The table lists the mean nearest-neighbour distance and density of 9 crystals of space group P4_2/mnm, calculated with PET-OMat-S in UPET.

| crystal | mean nearest-neighbour distance (Å) | density (g/cm³) |
|---|---|---|
| AlW2 | 2.57 | 14.1 |
| NbO2 | 2.04 | 5.6 |
| BeO | 1.63 | 2.8 |
| HfNi4As2 | 2.41 | 10.1 |
| Fe2TeS6 | 2.31 | 4.2 |
| CoSn3 | 2.65 | 7.6 |
| In2WO6 | 2.00 | 7.3 |
| ZrNi4As2 | 2.42 | 8.4 |
| Ga3Re | 2.52 | 8.6 |

- Where the density is higher, the mean nearest-neighbour distance is mostly larger too.
- Compare HfNi4As2 and CoSn3: the density is 10.1 g/cm³ for HfNi4As2 and 7.6 g/cm³ for CoSn3, while the mean nearest-neighbour distance is 2.41 Å and 2.65 Å. So the crystal with the higher density here has the smaller mean nearest-neighbour distance.
- The 3 crystals that contain oxygen have a mean density of 5.2 g/cm³, the others one of 8.8 g/cm³.
- The highest density in the table belongs to AlW2, at 14.1 g/cm³, and the lowest to BeO, at 2.8 g/cm³.